The mean nearest-neighbour distance, elastic constant C44 and elastic constant C11 given here for 11 crystals of three elements are results of PBEsol calculations carried out with VASP. Values of the mean atomic mass derive from the formula rather than from the calculations.

```
crystal          structure  mean atomic mass (u)  mean nearest-neighbour distance (Å)  C44 (GPa)  C11 (GPa)
Zr3HfN4              Pm-3m                    64                                2.269     122.34      613.4
Ta5NbN6              P-62m                    90                                2.078     202.85      558.7
MgNi3C               Pm-3m                    42                                2.043      40.93      354.0
Ti3Rh2Mo            P4/mmm                    74                                2.647      53.09      273.2
CsSbO3    cubic perovskite                    61                                2.239      96.63      246.3
BaW2O6               P-31m                    67                                2.051      28.81      188.1
Zr2RuB            P6_3/mmc                    74                                2.475      77.51      184.4
Al4CuPt             P4/mmm                    61                                2.523      47.34      178.2
Rb3TaO8              I-42m                    47                                1.868      10.31       76.1
NaLiCl2             P4/mmm                    25                                2.686      15.81       53.2
LiAsF6                 R-3                    24                                1.793      20.96       35.1
```

A tendency is seen for the elastic constant C44 to be higher in crystals whose elastic constant C11 is higher. An exception is MgNi3C: its elastic constant C11 is higher than that of Zr2RuB (354.0 GPa against 184.4 GPa), yet its elastic constant C44 is lower (40.93 GPa against 77.51 GPa). The elastic constant C44 ranges from 10.31 GPa for Rb3TaO8 to 202.85 GPa for Ta5NbN6.